Young's modulus and Debye temperature of crystals of space group R3m from calculation

The Young's modulus and Debye temperature shown in the table for 10 crystals of space group R3m are not measured but computed, using SevenNet-l3i5 as implemented in SevenNet.

```
crystal     Young's modulus (GPa)  elastic Debye temperature (K)
Al2GaIn2P5                   91.1                            365
Ga5AsP4                      94.0                            352
ZrHf4CN4                    333.9                            475
GaHgSbTe                     34.9                            148
GaIn3As2N2                   58.1                            231
GdY2Fe9                      81.0                            268
AlBN2                       262.6                            905
MgPbTeSe                     50.8                            190
FeNiRu2Si8                   60.1                            278
MgGaInS4                     47.1                            260
```

The two ends of the table in Young's modulus are ZrHf4CN4, with 333.9 GPa, and GaHgSbTe, with 34.9 GPa, the former having the highest Young's modulus and the latter the lowest Young's modulus. A general trend links the two properties, in that a higher Debye temperature usually comes with a higher Young's modulus. Compare Al2GaIn2P5 with Ga5AsP4: Al2GaIn2P5 has the higher Debye temperature, 365 K against 352 K, while its Young's modulus of 91.1 GPa is lower than the 94.0 GPa of Ga5AsP4. Averaged over the 3 crystals that contain nitrogen, the Young's modulus comes to 218.2 GPa. The remaining crystals give a mean of 65.6 GPa. Whether all of these crystals can be made is not something calculations of this kind can show, and a number of them exist only on paper.